Results: defect formation energy and gap between filled and empty levels of fluorine vacancies

For 6 fluorine vacancies, the defect formation energy and gap between filled and empty levels were computed with PBEsol using SIESTA 5.4.2, and the results are collected in the following table.

| crystal | crystal structure | defect | defect formation energy (eV) | gap between filled and empty levels (eV) |
|---|---|---|---|---|
| RbMgF3 | P6_3/mmc | F vacancy (site 2 of 2), cell of 29 atoms | 7.24 | 0.00 |
| Mg3CdF8 | Cmmm | F vacancy (next to 3 Mg), cell of 23 atoms | 6.57 | 0.00 |
| Sr3CaHF7 | Amm2 | F vacancy (site 4 of 5), cell of 23 atoms | 6.78 | 0.53 |
| CsAs4F13 | I-4 | F vacancy (site 4 of 4), cell of 35 atoms | 4.53 | 1.20 |
| AlF3 | R-3c | F vacancy, cell of 31 atoms | 6.95 | 1.25 |
| RbBF4 | Cmcm | F vacancy (site 2 of 2), cell of 35 atoms | 6.64 | 1.54 |

For the crystals listed here, the defect formation energy and the gap between filled and empty levels appear to be unrelated.

The defect energies are for neutral defects, with atoms exchanged with the pure elements.